Using GPAW 26.7.0 with PBEsol, we computed the net spin moment per atom and density of states near the Fermi level of 15 films that contain chromium. The table summarizes the results.

```
crystal,crystal structure,film,net moment per atom (μB),DOS within 0.2 eV of the Fermi level (states/eV per atom)
CrB(001),Cmcm,4.3 Å,0.303,0.8
Cr3Te2S(10-10),–,"10 Å, S at the surface",1.896,0.7
MnCrTe2(10-10),P-3m1,3.5 Å,1.917,0.7
CrB2(11-20),–,"7 Å, Cr at the surface",0.126,0.6
CrPdSb2(10-10),P-3m1,10.6 Å,0.737,0.6
CrSb2(010),Pnnm,10.1 Å,1.044,0.7
TiCr2S4(001),C2/m,10.6 Å,0.411,0.7
NbCrSi4(0001),–,"9 Å, Cr at the surface",0.377,0.7
HfTaCrN3(010),Imm2,8.7 Å,0.284,0.3
CrPtTe4(10-10),P-3m1,13.7 Å,0.436,0.5
CrRu2Si(110),Heusler,6.2 Å,0.451,1.1
CrTe(10-10),–,"10 Å, Te at the surface",1.850,0.6
MnCrAl2Ge2(100),–,"8 Å, Cr at the surface",0.737,0.5
Nb2MnCrP2(100),Pmn2_1,3.5 Å,0.076,0.8
TiCrSb2(11-20),P-3m1,6.1 Å,0.757,0.6
```

The largest net spin moment per atom in the table belongs to MnCrTe2(10-10) (1.917 μB), the smallest to Nb2MnCrP2(100) (0.076 μB). Comparing net spin moment per atom with density of states near the Fermi level across the table reveals no clear pattern. Averaged over the 4 entries that contain tellurium, the net spin moment per atom is 1.525 μB. For the rest it is 0.482 μB.